Here we have 12 crystals that contain selenium. For each one the table gives the elastic constant C44 and density. These are calculated values, from PBE runs in VASP.

```json
[
  {"crystal": "TaNbSe8", "structure": "P422", "C44 (GPa)": 25.4, "density (g/cm³)": 6.45},
  {"crystal": "Zn2TeSe", "structure": "P4/mmm", "C44 (GPa)": 24.5, "density (g/cm³)": 6.43},
  {"crystal": "Cu2SeO", "structure": "P-4m2", "C44 (GPa)": 2.3, "density (g/cm³)": 5.92},
  {"crystal": "AsSe", "structure": "rock salt", "C44 (GPa)": 5.9, "density (g/cm³)": 5.84},
  {"crystal": "ZrSiSe", "structure": "P4/nmm", "C44 (GPa)": 75.1, "density (g/cm³)": 5.83},
  {"crystal": "MgHgSe2", "structure": "P3m1", "C44 (GPa)": 12.1, "density (g/cm³)": 5.51},
  {"crystal": "ZnSe", "structure": "wurtzite", "C44 (GPa)": 22.2, "density (g/cm³)": 5.07},
  {"crystal": "Ba4Se3O", "structure": "Pm-3m", "C44 (GPa)": 17.8, "density (g/cm³)": 4.91},
  {"crystal": "CaTiSeO2", "structure": "P3m1", "C44 (GPa)": 59.3, "density (g/cm³)": 4.35},
  {"crystal": "MgCdSe2", "structure": "R3m", "C44 (GPa)": 13.4, "density (g/cm³)": 4.32},
  {"crystal": "MgZnSeS", "structure": "P3m1", "C44 (GPa)": 18.1, "density (g/cm³)": 3.56},
  {"crystal": "Mg3Se2S", "structure": "I-4m2", "C44 (GPa)": 25.2, "density (g/cm³)": 2.85}
]
```

For TaNbSe8 the density is 6.45 g/cm³. No crystal in the table goes above that. For Mg3Se2S it is 2.85 g/cm³, and none goes below. Look at the density and elastic constant C44 columns side by side. No clear trend appears in this set. Split the table in two. The 4 crystals that contain magnesium have a mean density of 4.06 g/cm³. The others have a mean of 5.60 g/cm³.